This table contains the Fermi velocity, density of states near the Fermi level and lattice parameter a of 13 crystals with the bcc structure. All values were obtained from calculations with optB86b-vdW in VASP.

```json
[
  {"crystal": "Ni", "mean Fermi velocity (×10⁵ m/s)": 2.708, "DOS within 0.2 eV of the Fermi level (states/eV per atom)": 1.6, "a (Å)": 2.78},
  {"crystal": "Ti", "mean Fermi velocity (×10⁵ m/s)": 3.065, "DOS within 0.2 eV of the Fermi level (states/eV per atom)": 2.2, "a (Å)": 3.22},
  {"crystal": "Co", "mean Fermi velocity (×10⁵ m/s)": 3.097, "DOS within 0.2 eV of the Fermi level (states/eV per atom)": 1.5, "a (Å)": 2.78},
  {"crystal": "Ru", "mean Fermi velocity (×10⁵ m/s)": 3.668, "DOS within 0.2 eV of the Fermi level (states/eV per atom)": 2.0, "a (Å)": 3.04},
  {"crystal": "Ba", "mean Fermi velocity (×10⁵ m/s)": 4.025, "DOS within 0.2 eV of the Fermi level (states/eV per atom)": 1.2, "a (Å)": 4.89},
  {"crystal": "Fe", "mean Fermi velocity (×10⁵ m/s)": 4.074, "DOS within 0.2 eV of the Fermi level (states/eV per atom)": 1.0, "a (Å)": 2.80},
  {"crystal": "Pd", "mean Fermi velocity (×10⁵ m/s)": 4.749, "DOS within 0.2 eV of the Fermi level (states/eV per atom)": 1.3, "a (Å)": 3.11},
  {"crystal": "Ta", "mean Fermi velocity (×10⁵ m/s)": 6.021, "DOS within 0.2 eV of the Fermi level (states/eV per atom)": 1.3, "a (Å)": 3.30},
  {"crystal": "W", "mean Fermi velocity (×10⁵ m/s)": 8.248, "DOS within 0.2 eV of the Fermi level (states/eV per atom)": 0.5, "a (Å)": 3.16},
  {"crystal": "Na", "mean Fermi velocity (×10⁵ m/s)": 10.715, "DOS within 0.2 eV of the Fermi level (states/eV per atom)": 0.5, "a (Å)": 4.18},
  {"crystal": "Ag", "mean Fermi velocity (×10⁵ m/s)": 13.795, "DOS within 0.2 eV of the Fermi level (states/eV per atom)": 0.3, "a (Å)": 3.25},
  {"crystal": "Au", "mean Fermi velocity (×10⁵ m/s)": 13.928, "DOS within 0.2 eV of the Fermi level (states/eV per atom)": 0.3, "a (Å)": 3.27},
  {"crystal": "In", "mean Fermi velocity (×10⁵ m/s)": 14.113, "DOS within 0.2 eV of the Fermi level (states/eV per atom)": 0.5, "a (Å)": 3.77}
]
```

On the whole, the Fermi velocity is lower where the density of states near the Fermi level is higher. Ta departs from this tendency: its density of states near the Fermi level is higher than that of Fe (1.3 states/eV per atom against 1.0 states/eV per atom), yet its Fermi velocity is higher (6.021 ×10⁵ m/s against 4.074 ×10⁵ m/s).